We use FLEUR with LDA to calculate the Fermi velocity and density of states near the Fermi level of 8 crystals with the bcc structure. The table shows the results. The calculations use crystal structures that we relax beforehand with r2SCAN.

| crystal | mean Fermi velocity (×10⁵ m/s) | DOS within 0.2 eV of the Fermi level (states/eV per atom) |
|---|---|---|
| Ag | 13.6 | 0.287 |
| W | 8.0 | 0.483 |
| Sb | 14.0 | 0.629 |
| K | 8.2 | 0.764 |
| Ra | 3.6 | 1.133 |
| Sr | 2.6 | 1.320 |
| Ru | 3.7 | 1.955 |
| Rh | 3.1 | 2.268 |

The highest density of states near the Fermi level we find is that of Rh, 2.268 states/eV per atom, and the lowest density of states near the Fermi level is that of Ag, 0.287 states/eV per atom. Most crystals follow one pattern here: the higher the Fermi velocity, the lower the density of states near the Fermi level. Sb does not follow this trend. Its Fermi velocity is higher than that of Ag (14.0 ×10⁵ m/s against 13.6 ×10⁵ m/s), but its density of states near the Fermi level is higher (0.629 states/eV per atom against 0.287 states/eV per atom).